The 8 crystals that contain titanium in the table are listed with their volume per atom, Poisson's ratio and shear modulus. These were obtained from calculations with SevenNet-0 in SevenNet 0.13.0.

```
crystal,structure,volume per atom (Å³),Poisson's ratio,shear modulus (GPa)
TiPtGe,half-Heusler,17.926,0.427,21.7
Ti3Al2Ga,C2/m,16.006,0.395,26.1
Ti2CoRuSb2,R3m,18.422,0.393,28.1
TiTaCo9W,P4mm,11.788,0.366,61.8
TiNb3O8,Cmmm,11.897,0.358,69.5
TiWSi2Ge2,F222,14.758,0.349,56.3
Ti4Pb2ClO9F,Cm,14.166,0.336,34.3
Ti2TaVO8,P1,11.179,0.315,76.6
```

The highest shear modulus belongs to Ti2TaVO8 (76.6 GPa), the lowest shear modulus to TiPtGe (21.7 GPa). Crystals with a higher shear modulus mostly have a smaller volume per atom.

Ti2CoRuSb2 and TiPtGe run against this tendency. Ti2CoRuSb2 has the higher shear modulus, 28.1 GPa against 21.7 GPa, but its volume per atom, 18.422 Å³, is larger than the 17.926 Å³ of TiPtGe. Of the crystals in the table, 3 contain oxygen. Their mean shear modulus is 60.1 GPa, against 38.8 GPa for the remaining ones.